Below you will find 10 crystals of two elements, each with its Debye temperature, shear modulus and longitudinal speed of sound. These numbers were calculated, not measured: the method is PET-OMAD-S, and the program is UPET.

```
crystal	elastic Debye temperature (K)	shear modulus (GPa)	longitudinal speed of sound (km/s)
RhRu (P4/mmm)	552.53	200.33	6.693
NbO (Pm-3m)	574.49	117.32	7.307
WO3 (P4/nmm)	509.61	94.71	6.576
BePd2 (I4/mmm)	385.06	71.11	5.245
IrSb3 (Im-3)	281.51	57.32	4.363
Al3Ag (P4/mmm)	353.67	34.82	5.304
ZnS (zinc blende)	349.30	33.32	5.341
Ca2Si (antifluorite)	361.39	23.05	5.993
Ga2Au (antifluorite)	138.39	11.71	3.172
SrLi3 (Fm-3m)	94.74	1.14	3.011
```

There is a tendency here: a higher Debye temperature usually goes along with a higher shear modulus. The trend is not followed by Ca2Si and IrSb3. The Debye temperature of Ca2Si is higher (361.39 K, against 281.51 K for IrSb3), while the shear modulus of Ca2Si, at 23.05 GPa, is lower than the 57.32 GPa of IrSb3. The shear modulus runs from 1.14 GPa for SrLi3 up to 200.33 GPa for RhRu.